### Minimum optical phonon frequency, maximum zone-centre phonon frequency without LO shift, mean nearest-neighbour distance and formation energy of crystals of two elements: calculated values

For 7 crystals of two elements, the minimum optical phonon frequency, maximum zone-centre phonon frequency without LO shift, mean nearest-neighbour distance and formation energy were calculated with PBEsol using SIESTA 5.4.2, and the values are given below.

| crystal | structure | min. optical phonon at Γ (cm⁻¹) | max. phonon at Γ, no LO shift (cm⁻¹) | mean nearest-neighbour distance (Å) | formation energy (eV/atom) |
|---|---|---|---|---|---|
| YAu2 | I4/mmm | 90.5 | 180 | 2.9928 | -0.89 |
| LaSi2 | P4_132 | 51.5 | 437 | 2.6214 | -0.51 |
| Hf2Au | I4/mmm | 94.8 | 171 | 2.9389 | -0.46 |
| LiGa | Fd-3m | 185.2 | 381 | 2.6783 | -0.35 |
| YAg | Cmcm | 91.5 | 162 | 2.9808 | -0.32 |
| Mg3Ni | Cu3Au type | 132.6 | 363 | 2.9060 | 0.05 |
| CuW | P4/nmm | 85.5 | 228 | 2.5710 | 0.36 |

For YAu2 a mean nearest-neighbour distance of 2.9928 Å was obtained, the largest in the set, and for CuW one of 2.5710 Å, the smallest. A tendency is seen for the mean nearest-neighbour distance to fall as the maximum zone-centre phonon frequency without LO shift rises: a higher maximum zone-centre phonon frequency without LO shift mostly goes with a smaller mean nearest-neighbour distance. This tendency is not followed by LiGa and CuW. Although LiGa has the higher maximum zone-centre phonon frequency without LO shift (381 cm⁻¹, compared with 228 cm⁻¹ for CuW), its mean nearest-neighbour distance of 2.6783 Å is larger than the 2.5710 Å of CuW.